## Comparing crystals that contain antimony by effective hole mass, effective electron mass and band gap

Each row of the table is one of 9 crystals that contain antimony, with its effective hole mass, effective electron mass and band gap as obtained from PBEsol calculations in VASP.

```json
[
  {"crystal": "ZnSiSbAs (I2_12_12_1)", "hole mass (mₑ)": 0.09, "electron mass (mₑ)": 0.04, "band gap (eV)": 0.3},
  {"crystal": "Cs3Sb (Fm-3m)", "hole mass (mₑ)": 0.65, "electron mass (mₑ)": 0.16, "band gap (eV)": 0.8},
  {"crystal": "Ca2MgCd3Sb4 (Cm)", "hole mass (mₑ)": 0.15, "electron mass (mₑ)": 0.16, "band gap (eV)": 0.3},
  {"crystal": "Mg3SbAs (P2/c)", "hole mass (mₑ)": 0.17, "electron mass (mₑ)": 0.22, "band gap (eV)": 0.4},
  {"crystal": "Zn3AgSbO6 (R-3c)", "hole mass (mₑ)": 1.96, "electron mass (mₑ)": 0.25, "band gap (eV)": 0.4},
  {"crystal": "B3Sb2P (P3m1)", "hole mass (mₑ)": 0.23, "electron mass (mₑ)": 0.36, "band gap (eV)": 0.4},
  {"crystal": "Sb2SeSI2 (Pmn2_1)", "hole mass (mₑ)": 0.74, "electron mass (mₑ)": 0.36, "band gap (eV)": 1.2},
  {"crystal": "Li6Sb2Se3S3 (P1)", "hole mass (mₑ)": 1.12, "electron mass (mₑ)": 0.62, "band gap (eV)": 1.8},
  {"crystal": "Zr4Co4Bi3Sb (P-43m)", "hole mass (mₑ)": 1.19, "electron mass (mₑ)": 1.61, "band gap (eV)": 1.0}
]
```

The effective electron mass ranges from 0.04 mₑ for ZnSiSbAs to 1.61 mₑ for Zr4Co4Bi3Sb. As a general tendency, the effective electron mass and the band gap rise together: crystals whose effective electron mass is larger usually have a larger band gap. One exception is Zn3AgSbO6 compared with Cs3Sb: its effective electron mass is larger, 0.25 mₑ against 0.16 mₑ, but its band gap of 0.4 eV is smaller than the 0.8 eV of Cs3Sb.

As is usual for PBEsol, the calculated band gaps are expected to be smaller than measured ones.